Table of bulk modulus and formation energy for crystals of 5 elements

The table covers 13 crystals of 5 elements. Their bulk modulus and formation energy were not measured but calculated, using MACE-MPA-0+D3(BJ) as implemented in MACE 0.3.16. Some of the crystals listed here exist only on paper. The calculations did not establish whether each of them can be made.

```json
[
  {"crystal": "ZrSi2Ge4SnO16 (Cm)", "bulk modulus (GPa)": 219.80, "formation energy (eV/atom)": -2.271},
  {"crystal": "Zn2CdHgSe2S2 (Pm)", "bulk modulus (GPa)": 58.74, "formation energy (eV/atom)": -0.561},
  {"crystal": "SrLi2TaNbO7 (P4/mmm)", "bulk modulus (GPa)": 118.59, "formation energy (eV/atom)": -2.914},
  {"crystal": "LaYScAlO6 (R3)", "bulk modulus (GPa)": 168.31, "formation energy (eV/atom)": -3.638},
  {"crystal": "BaSrHfTiO6 (F-43m)", "bulk modulus (GPa)": 172.53, "formation energy (eV/atom)": -3.476},
  {"crystal": "W3MoTe2Se2S4 (Pm)", "bulk modulus (GPa)": 58.33, "formation energy (eV/atom)": -0.637},
  {"crystal": "Al4Ga2In2Te3Se5 (Pm)", "bulk modulus (GPa)": 26.75, "formation energy (eV/atom)": -0.478},
  {"crystal": "Al2Ga9InSe3S9 (P31m)", "bulk modulus (GPa)": 36.88, "formation energy (eV/atom)": -0.721},
  {"crystal": "AlGa9In2Se3S9 (P31m)", "bulk modulus (GPa)": 34.99, "formation energy (eV/atom)": -0.683},
  {"crystal": "Cs2Ag2SiGeO6 (C2)", "bulk modulus (GPa)": 40.91, "formation energy (eV/atom)": -1.688},
  {"crystal": "Rb2Ag2SiGeO6 (C2)", "bulk modulus (GPa)": 30.10, "formation energy (eV/atom)": -1.680},
  {"crystal": "Mg2ZrHfTi2O10 (Cm)", "bulk modulus (GPa)": 146.21, "formation energy (eV/atom)": -3.298},
  {"crystal": "Zn2Ag4Si2S7O (P1)", "bulk modulus (GPa)": 54.76, "formation energy (eV/atom)": -0.661}
]
```

Where the bulk modulus was higher, the formation energy was mostly lower. Not every pair followed it. Zn2CdHgSe2S2 had a higher bulk modulus than Rb2Ag2SiGeO6 (58.74 GPa against 30.10 GPa), but a formation energy of −0.561 eV/atom, which was higher than the −1.680 eV/atom of Rb2Ag2SiGeO6. Likewise, W3MoTe2Se2S4 had a higher bulk modulus than Al2Ga9InSe3S9, 58.33 GPa compared with 36.88 GPa. Its formation energy, at −0.637 eV/atom, was nevertheless higher than the −0.721 eV/atom recorded for Al2Ga9InSe3S9. The mean bulk modulus was 43.14 GPa for the 5 crystals that contain selenium and 118.90 GPa for the rest.